Below are calculated values of elastic constant C12, Grüneisen parameter and volume per atom for 20 crystals of space group Pa-3. The calculations used PBEsol in VASP. Mean atomic masses are taken from the formulas.

| crystal | C12 (GPa) | mean atomic mass (u) | Grüneisen parameter at 300 K | volume per atom (Å³) |
|---|---|---|---|---|
| RhS2 | 90.7 | 55.68 | 0.67 | 15.1 |
| SnO2 | 145.5 | 50.24 | 1.16 | 11.2 |
| MgTe2 | 26.6 | 93.17 | 1.21 | 28.6 |
| PtP2 | 79.8 | 85.68 | 1.31 | 15.4 |
| RhSe2 | 83.3 | 86.95 | 1.33 | 17.9 |
| SiO2 | 166.3 | 20.03 | 1.45 | 7.4 |
| PtAs2 | 71.8 | 114.97 | 1.45 | 17.8 |
| RuS2 | 71.7 | 55.06 | 1.50 | 14.5 |
| GeO2 | 156.4 | 34.88 | 1.50 | 8.7 |
| AuSb2 | 62.2 | 146.83 | 1.50 | 24.7 |
| RuTe2 | 58.5 | 118.76 | 1.52 | 21.6 |
| OsTe2 | 68.8 | 148.48 | 1.52 | 21.8 |
| OsSe2 | 79.9 | 116.06 | 1.55 | 17.5 |
| NiAs2 | 64.6 | 69.51 | 1.55 | 15.5 |
| FeSe2 | 47.0 | 71.26 | 1.57 | 15.4 |
| RhTe2 | 65.6 | 119.37 | 1.58 | 22.1 |
| FeTe2 | 39.0 | 103.68 | 1.61 | 19.7 |
| PtSb2 | 64.3 | 146.20 | 1.64 | 22.5 |
| NiSe2 | 76.5 | 72.21 | 1.68 | 16.5 |
| PtBi2 | 65.5 | 204.35 | 1.85 | 25.3 |

SiO2 has the highest elastic constant C12 in the table, at 166.3 GPa. MgTe2 has the lowest, at 26.6 GPa. Where the elastic constant C12 is higher, the volume per atom is mostly smaller. Compare OsTe2 with FeSe2. The elastic constant C12 of OsTe2 is higher, at 68.8 GPa versus 47.0 GPa. Its volume per atom, at 21.8 Å³ versus 15.4 Å³, is larger all the same. Split the table into the 3 crystals that contain oxygen and the rest. The mean elastic constant C12 is 156.1 GPa for the first group and 65.6 GPa for the second.